This table collects calculated ionisation energy, surface energy, electron affinity and band gap for 14 films with (11-20) faces that contain selenium, obtained with PBEsol in Quantum ESPRESSO.

```
crystal            crystal structure    film  ionisation energy (eV)  surface energy (J/m²)  electron affinity (eV)  band gap (eV)
Hg5Te3Se2(11-20)                 R3m   9.0 Å                     5.0                  0.149                   4.468          0.562
ZnHgSe2(11-20)                  P3m1   4.1 Å                     5.8                  0.188                   3.817          1.979
Pb5TeSe2S2(11-20)               R-3m   4.3 Å                     4.8                  0.270                   3.295          1.467
CdSnTeSe(11-20)                  R3m   6.4 Å                     4.9                  0.283                   3.590          1.289
Cd5Te4Se(11-20)                  R3m   6.8 Å                     5.3                  0.288                   3.864          1.444
ZnCd3Se2S2(11-20)                R3m  10.3 Å                     5.8                  0.304                   4.334          1.461
MgZnSe2(11-20)                  P3m1   4.1 Å                     6.2                  0.362                   3.338          2.911
Pb5TeSe4(11-20)                 R-3m   8.7 Å                     4.8                  0.365                   3.827          0.942
MgZn3Se2S2(11-20)               P3m1   7.8 Å                     6.0                  0.376                   3.570          2.403
ZnCdSeS(11-20)                   R3m   6.1 Å                     5.8                  0.440                   3.979          1.805
Ge2TeSe(11-20)                   R3m   6.1 Å                     4.8                  0.444                   4.348          0.456
CdPbSe2(11-20)                  R-3m   6.2 Å                     4.7                  0.531                   4.407          0.244
SnPb4Se3S2(11-20)               R-3m   6.4 Å                     4.1                  0.556                   3.985          0.161
Mg5SeS4(11-20)                   R3m   8.1 Å                     6.3                  0.586                   3.287          3.001
```

A larger band gap mostly goes with a higher ionisation energy in this table. Compared with Hg5Te3Se2(11-20), Pb5TeSe2S2(11-20) goes against the tendency. Its band gap is larger (1.467 eV against 0.562 eV), but its ionisation energy is lower (4.8 eV against 5.0 eV).